Crystals that contain aluminium: minimum direct gaps

I ran LDA calculations in SIESTA 5.4.2 for 11 crystals that contain aluminium, and the table collects the resulting minimum direct gaps. The mean atomic mass in the table follows from the formula alone, not from any calculation.

```
crystal     structure  minimum direct gap (eV)  mean atomic mass (u)
LiAlCo4Se8      F-43m                    0.225                  64.4
AlIn4As3P2        R3m                    0.269                  77.3
Al2GaSb2As       P3m1                    0.477                  73.7
AlGe2SbSe5       P3m1                    0.525                  76.5
AlGa6InAs8      I-42m                    0.637                  72.5
NbAlPb2O6      P4/mmm                    0.673                  63.0
GaAlAs2           R3m                    0.880                  61.6
Al2GaInP4        P3m1                    1.110                  45.3
Al4As3P          Amm2                    1.340                  45.5
Al3In2AsP4        R3m                    1.736                  50.9
AlGa2N3          Imm2                    2.786                  34.7
```

I see a general tendency for the minimum direct gap to be smaller when the mean atomic mass is higher. It is a tendency, not a law. AlGe2SbSe5 and LiAlCo4Se8 break the pattern. With 76.5 u, AlGe2SbSe5 has the higher mean atomic mass (against 64.4 u for LiAlCo4Se8), while its minimum direct gap of 0.525 eV is larger than the 0.225 eV of LiAlCo4Se8. AlGa2N3 has the largest minimum direct gap here (2.786 eV), while LiAlCo4Se8 sits at the other end with 0.225 eV.